### Crystals that contain oxygen: density and minimum optical phonon frequency

This table holds calculated density and minimum optical phonon frequency for 10 crystals that contain oxygen. The calculations used LDA and were run in VASP 6.6.1.

```json
[
  {"crystal": "MgSiO3", "structure": "C2/m", "density (g/cm³)": 3.43, "min. optical phonon at Γ (cm⁻¹)": 155.90},
  {"crystal": "LaScO3", "structure": "P3m1", "density (g/cm³)": 5.85, "min. optical phonon at Γ (cm⁻¹)": 140.44},
  {"crystal": "SrO", "structure": "P6_3/mmc", "density (g/cm³)": 4.44, "min. optical phonon at Γ (cm⁻¹)": 124.96},
  {"crystal": "ZrSiN2O", "structure": "Cc", "density (g/cm³)": 3.59, "min. optical phonon at Γ (cm⁻¹)": 117.44},
  {"crystal": "RbScO2", "structure": "R-3m", "density (g/cm³)": 4.84, "min. optical phonon at Γ (cm⁻¹)": 97.24},
  {"crystal": "ZnCdO2", "structure": "P-4m2", "density (g/cm³)": 6.50, "min. optical phonon at Γ (cm⁻¹)": 94.50},
  {"crystal": "La2AlGaO6", "structure": "P4/mmm", "density (g/cm³)": 7.18, "min. optical phonon at Γ (cm⁻¹)": 84.47},
  {"crystal": "PbZrO3", "structure": "P4mm", "density (g/cm³)": 8.17, "min. optical phonon at Γ (cm⁻¹)": -59.30},
  {"crystal": "Ga2O3", "structure": "P-3m1", "density (g/cm³)": 6.16, "min. optical phonon at Γ (cm⁻¹)": -79.00},
  {"crystal": "BaSrZr2O6", "structure": "Pmm2", "density (g/cm³)": 5.92, "min. optical phonon at Γ (cm⁻¹)": -105.33}
]
```

Where the density is higher, the minimum optical phonon frequency is mostly lower. La2AlGaO6 and BaSrZr2O6 go against this tendency. La2AlGaO6 has the higher density of the two (7.18 g/cm³ against 5.92 g/cm³). Yet its minimum optical phonon frequency is higher: 84.47 cm⁻¹ against −105.33 cm⁻¹. PbZrO3 has the highest density in the table, at 8.17 g/cm³. MgSiO3 has the lowest, at 3.43 g/cm³. With 5.85 g/cm³ and 5.92 g/cm³, the densities of LaScO3 and BaSrZr2O6 nearly match. Their minimum optical phonon frequencies, 140.44 cm⁻¹ and −105.33 cm⁻¹, do not. In the table below, a phonon frequency with a minus sign is imaginary. The structure is then not stable in the form given.